I calculated the formation energy, minimum direct gap and mean nearest-neighbour distance of 11 crystals that contain potassium with r2SCAN+D3(BJ), using VASP, and the values are collected in the table below.

| crystal | structure | formation energy (eV/atom) | minimum direct gap (eV) | mean nearest-neighbour distance (Å) |
|---|---|---|---|---|
| K2CdH2Br2 | P4/mmm | -0.9946 | 3.361 | 2.58 |
| K2CdBr2F2 | P4/mmm | -2.2784 | 4.082 | 2.57 |
| K2CdI2F2 | P4/mmm | -2.1346 | 3.255 | 2.64 |
| K2Hg3Pb2S8 | C2 | -0.5358 | 1.344 | 2.53 |
| K2Hg3Ge2S8 | C2 | -0.7060 | 2.318 | 2.39 |
| K2ZnSiH8 | P3m1 | -0.0626 | 2.772 | 1.73 |
| K2Hg3Si2S8 | C2 | -0.8541 | 2.392 | 2.32 |
| K2CaH2Br2 | P4/mmm | -1.3911 | 4.028 | 2.69 |
| K2Hg3Sn2S8 | C2 | -0.7071 | 2.242 | 2.50 |
| K2SrH2Br2 | P4/mmm | -1.3573 | 3.409 | 2.82 |
| KAg2PS4 | I-42m | -0.6540 | 1.940 | 2.32 |

Of all the crystals here, K2ZnSiH8 has the highest formation energy, -0.0626 eV/atom, and K2CdBr2F2 the lowest formation energy, -2.2784 eV/atom. Where the minimum direct gap is larger, the formation energy is mostly lower. K2ZnSiH8 and K2Hg3Sn2S8 don't fit the trend. Although K2ZnSiH8 has the larger minimum direct gap (2.772 eV versus 2.242 eV), its formation energy is higher: -0.0626 eV/atom against -0.7071 eV/atom. K2CdBr2F2 and K2CaH2Br2 have nearly the same minimum direct gap (4.082 eV and 4.028 eV), but their formation energies differ clearly: -2.2784 eV/atom and -1.3911 eV/atom. I averaged the formation energy separately: -1.8025 eV/atom for the 3 crystals that contain cadmium, and -0.7835 eV/atom for the rest.